Values of mean nearest-neighbour distance, basal-plane Drude plasma energy and maximum atomic spin moment for a set of crystals that contain cobalt

Here we have 8 crystals that contain cobalt. For each one the table gives the mean nearest-neighbour distance, basal-plane Drude plasma energy and maximum atomic spin moment. These are calculated values, from PBEsol runs in VASP.

| crystal | mean nearest-neighbour distance (Å) | basal-plane Drude plasma energy (eV) | max. spin moment of an atom (μB) |
|---|---|---|---|
| AlCo (P3m1) | 2.43 | 4.538 | 1.215 |
| Al3Co2Ir (P4/mmm) | 2.48 | 3.811 | 0.134 |
| Al3CoNiIr (P4mm) | 2.49 | 4.866 | 0.475 |
| AlCoNiRu (I-4m2) | 2.55 | 4.627 | 1.255 |
| Fe2CoPt (I4/mmm) | 2.58 | 6.100 | 2.640 |
| Co2IrRu (P4/mmm) | 2.55 | 7.601 | 0.760 |
| FeCoNi2 (I-4m2) | 2.45 | 5.721 | 2.582 |
| Co2AgIr (P4/mmm) | 2.61 | 6.234 | 1.815 |

Now compare basal-plane Drude plasma energy and mean nearest-neighbour distance. Crystals with a higher basal-plane Drude plasma energy mostly have a larger mean nearest-neighbour distance as well. This is a tendency, not a strict rule. Here is a case that breaks the rule. FeCoNi2 has a basal-plane Drude plasma energy of 5.721 eV, AlCoNiRu one of 4.627 eV. So the basal-plane Drude plasma energy is higher for FeCoNi2. Its mean nearest-neighbour distance is 2.45 Å, though, and that is smaller than 2.55 Å for AlCoNiRu.